Listed are 16 crystals of space group P1 that contain germanium together with their band gap and lattice parameter a. The numbers come from calculations with PBE, run in VASP. The mean atomic mass in the table is taken from the formula, not from the calculations.

| crystal | mean atomic mass (u) | band gap (eV) | a (Å) |
|---|---|---|---|
| Ge2Se3S | 69.0 | 1.60 | 7.095 |
| Si10Ge5Sn | 47.7 | 0.45 | 6.896 |
| Mg3In3SiGe | 64.8 | 0.00 | 6.738 |
| GeSnTeSe | 99.5 | 0.22 | 6.196 |
| SiGe3C2S2O2 | 36.6 | 1.84 | 5.665 |
| MgSiGeSnN4 | 37.5 | 1.63 | 5.481 |
| Mg3ZnGe2Sn2N8 | 39.6 | 1.35 | 5.385 |
| Zn4SiGeSn2N8 | 44.5 | 1.13 | 5.351 |
| Co2Ni2Si3Ge | 49.0 | 0.00 | 5.279 |
| Zn4SiGe2SnN8 | 41.6 | 1.55 | 5.265 |
| Mg4SiGe2SnN8 | 31.3 | 2.43 | 5.233 |
| ZrZn4Si2GeN8 | 37.1 | 2.33 | 5.216 |
| Si2GePbN4O2 | 42.4 | 1.57 | 5.176 |
| ZrSi2GeN4O2 | 30.8 | 3.21 | 5.166 |
| Mg3ZnSi2Ge2N8 | 28.2 | 2.95 | 5.134 |
| NiRuSiGe | 65.1 | 0.00 | 4.695 |

By and large, the band gap and the mean atomic mass move in opposite directions here: where the band gap is larger, the mean atomic mass is usually lower. Compare Ge2Se3S with Si10Ge5Sn. The band gap is 1.60 eV for Ge2Se3S and 0.45 eV for Si10Ge5Sn, so Ge2Se3S has the larger band gap. Even so, its mean atomic mass is higher: 69.0 u against 47.7 u.

Calculations of this kind do not tell whether all of these crystals can be made, and some of them exist only on paper.